# Computed band gap and effective electron mass across a set of crystals that contain selenium

For each of 11 crystals that contain selenium, the following table gives the band gap and effective electron mass as calculated with MS2 in GPAW. Prior to computing the properties, each structure was relaxed with PBEsol.

```
crystal	structure	band gap (eV)	electron mass (mₑ)
ZnCd2Te2Se	P3m1	0.43	0.093
NaAsSe2	Cm	0.77	0.133
Ga2HgSe4	I-4	1.36	0.135
LiAsSe2	Cm	0.48	0.089
Zn2SeS	Cm	2.06	0.160
MgZnSe2	P3m1	2.11	0.158
MgZn2Se3	I-4m2	2.13	0.153
Na2Cd3Se4	P-43m	1.34	0.145
Cs2TeSe4	C2/m	1.21	0.451
CrAgTeSe	R3m	0.47	0.569
CsRbTeSe4	Cm	1.21	0.461
```

At the upper end of the range of effective electron mass lies CrAgTeSe with 0.569 mₑ, and at the lower end LiAsSe2 with 0.089 mₑ. For these entries, knowing the effective electron mass does not allow the band gap to be judged in any clear way.